A table of shear modulus and volume per atom for crystals of three elements

For 13 crystals of three elements I computed the shear modulus and volume per atom with PET-OMAD-S in UPET 0.3.1. The table gives the results.

| crystal | structure | shear modulus (GPa) | volume per atom (Å³) |
|---|---|---|---|
| HgCdTe2 | P-4m2 | 11 | 34.4 |
| CdSnF6 | R-3 | 15 | 15.6 |
| LaY4Mg5 | P4/mmm | 18 | 27.2 |
| PdSeS | P2_13 | 19 | 18.1 |
| ZnSnTe2 | R-3m | 19 | 26.4 |
| ZnSe2C2 | Pc | 40 | 15.1 |
| Mg2Be9Ga | P-62m | 53 | 10.9 |
| ScGaN2 | Cm | 58 | 12.4 |
| LiTi2N3 | Cmcm | 72 | 11.0 |
| HfNbSi4 | Amm2 | 88 | 15.2 |
| Re2MoO9 | Cmmm | 112 | 14.6 |
| ScTaC2 | Fd-3m | 167 | 11.4 |
| Ti3GaN4 | Pm-3m | 182 | 9.4 |

As a tendency, the crystals whose shear modulus is higher have a smaller volume per atom. An exception to this tendency: Re2MoO9 has a shear modulus of 112 GPa, above the 53 GPa of Mg2Be9Ga, but its volume per atom (14.6 Å³) is larger than that of Mg2Be9Ga (10.9 Å³).